This table collects PW91 results for the ionisation energy, electron affinity and minimum direct gap of 6 films with (010) faces. I performed the calculations with SIESTA 5.4.2. Before these calculations, I relaxed the crystal structures with a different method, r2SCAN.

| crystal | crystal structure | film | ionisation energy (eV) | electron affinity (eV) | minimum direct gap (eV) |
|---|---|---|---|---|---|
| SrCaZn4P4(010) | C2/m | 6.0 Å | 3.817 | 2.9 | 1.04 |
| Pb5Se2S3(010) | Immm | 6.1 Å | 4.471 | 2.9 | 1.55 |
| AlGaIn2Sb4(010) | Cm | 6.8 Å | 4.609 | 4.4 | 0.52 |
| ScIn2Cu3O6(010) | C2/m | 4.9 Å | 4.638 | 3.8 | 0.91 |
| Cu2SnS3(010) | Cc | 17.5 Å | 4.838 | 4.6 | 0.20 |
| AlGaS3(010) | Cc | 6.4 Å | 5.857 | 3.7 | 2.16 |

- AlGaS3(010) shows the largest minimum direct gap in the table, 2.16 eV, while Cu2SnS3(010) shows the smallest, 0.20 eV.
- A larger electron affinity mostly goes along with a smaller minimum direct gap in this set.
- An exception is found for AlGaS3(010) and SrCaZn4P4(010): the electron affinity of AlGaS3(010) is larger (3.7 eV against 2.9 eV), yet its minimum direct gap is larger (2.16 eV against 1.04 eV).